## Table of band gaps for crystals that contain nitrogen

For 8 crystals that contain nitrogen, band gaps were computed at the WC level with GPAW 26.7.0, as listed below. The crystal structures had been relaxed with PBE before these calculations. Unlike the other columns, mean atomic mass follows directly from the formula.

| crystal | structure | mean atomic mass (u) | band gap (eV) |
|---|---|---|---|
| Ga3Sb3As2N4 | Cm | 65 | 0.0 |
| NbMo2N3 | Immm | 54 | 0.0 |
| GaAl3N4 | Pmc2_1 | 26 | 3.4 |
| Si2GeN4 | P2_1/m | 26 | 3.5 |
| ScInN2 | R-3m | 47 | 1.8 |
| TaNO | P2_1/c | 70 | 1.9 |
| W5N6 | P6_3/mcm | 91 | 0.0 |
| Ge3N4 | P6_3/m | 39 | 1.8 |

As a rule, the entries with larger band gaps show lower mean atomic masses. Compare TaNO with NbMo2N3: band gap 1.9 eV and 0.0 eV, mean atomic mass 70 u and 54 u. Here the larger band gap comes with the higher mean atomic mass. With WC, calculated band gaps tend to fall below the measured values.